# Change in volume per atom and distance to the site's neighbours of point defects in crystals that contain indium

The change in volume per atom and distance to the site's neighbours shown for these 8 point defects in crystals that contain indium come from PBE calculations run in VASP 6.6.1.

\begin{tabular}{lrrrr}
\hline
crystal & crystal structure & defect & change in volume (\%) & mean distance to neighbours (Å) \\
\hline
InBP2 & P3m1 & 25\% Si & -4.303 & 2.3153 \\
Ga5In3N8 & P3m1 & 16.7\% Zn & -1.855 & 2.0390 \\
GaInP2 & R3m & 25\% Zn & -0.685 & 2.4063 \\
CuInS2 & I-42d & Cd-doped, cell of 32 atoms & -0.165 & 2.5514 \\
GaInAs2 & P3m1 & S-doped, cell of 36 atoms & 0.011 & 2.6210 \\
Sc3In & P6\_3/mmc & 25\% Pb & 0.543 & 3.2184 \\
In4As3P & P-42m & Se-doped, +1.6\% biaxial strain in the (001) plane, cell of 32 atoms & 1.365 & 2.8099 \\
AlGa5In2 & Fmmm & 20\% Hg & 4.254 & 3.1048 \\
\hline
\end{tabular}

A larger distance to the site's neighbours mostly goes with a larger change in volume per atom. One exception is InBP2 with 25% Si. It has a larger distance to the site's neighbours than Ga5In3N8 with 16.7% Zn, 2.3153 Å against 2.0390 Å, but a smaller change in volume per atom, -4.303 % against -1.855 %.